## Electron affinity and ionisation energy of single layers that contain selenium

The table lists the electron affinity and ionisation energy of 10 single layers that contain selenium, as calculated with HSE06@PBE in GPAW. Prior to these calculations, the structures were relaxed with PBE+D3(BJ).

```
crystal    electron affinity (eV)  ionisation energy (eV)
BiSbTeSe2                    4.43                   5.814
HgSnSe2                      4.00                   5.962
SrSbSe3                      4.39                   6.506
Hf3TeSe5                     4.53                   5.591
As4Se3S3                     4.18                   5.622
ZrHf2Se6                     4.64                   5.925
ZnCd3Se4                     3.79                   6.668
Sb4Se3S3                     4.75                   5.726
WSeS                         3.30                   5.517
Bi4Se3S3                     4.93                   6.404
```

The electron affinity and the ionisation energy vary largely independently of each other in the table. The ionisation energy ranges from 5.517 eV for WSeS to 6.668 eV for ZnCd3Se4.